## Crystals of space group Pmmm: formation energy, density and volume per atom

The table lists the formation energy, density and volume per atom of 10 crystals of space group Pmmm, as calculated with PET-OMAD-S in UPET 0.3.1. The mean atomic mass is derived from the formula of each crystal rather than calculated.

```
crystal     formation energy (eV/atom)  density (g/cm³)  mean atomic mass (u)  volume per atom (Å³)
Sn4Se3S                         -0.444             6.02                    93                 25.65
SiGeSn2Te8                       0.190             5.90                   113                 31.90
Pb4Se3S                         -0.530             8.21                   137                 27.77
HfNb7N8                         -1.279             9.21                    59                 10.60
Cd8Te7S                         -0.277             7.26                   114                 26.09
Ge4Se3S                         -0.245             5.56                    70                 20.89
Sc3AlN4                         -1.833             4.31                    27                 10.50
HfTiSiGe                        -0.529             8.29                    82                 16.38
Zn2PdPt                         -0.586            12.98                   108                 13.83
Hf2TaVSi4                       -0.386             9.31                    88                 15.63
```

For SiGeSn2Te8, a formation energy of 0.190 eV/atom is calculated, which is the highest in the table. The lowest formation energy is that of Sc3AlN4, -1.833 eV/atom. A tendency can be seen for the formation energy to be higher in crystals whose volume per atom is larger. This does not hold for every pair. Pb4Se3S has a larger volume per atom than Ge4Se3S (27.77 Å³ against 20.89 Å³), but a lower formation energy (-0.530 eV/atom against -0.245 eV/atom). Averaged over the 3 crystals that contain germanium, the formation energy is -0.195 eV/atom. For the remaining crystals, the average is -0.762 eV/atom.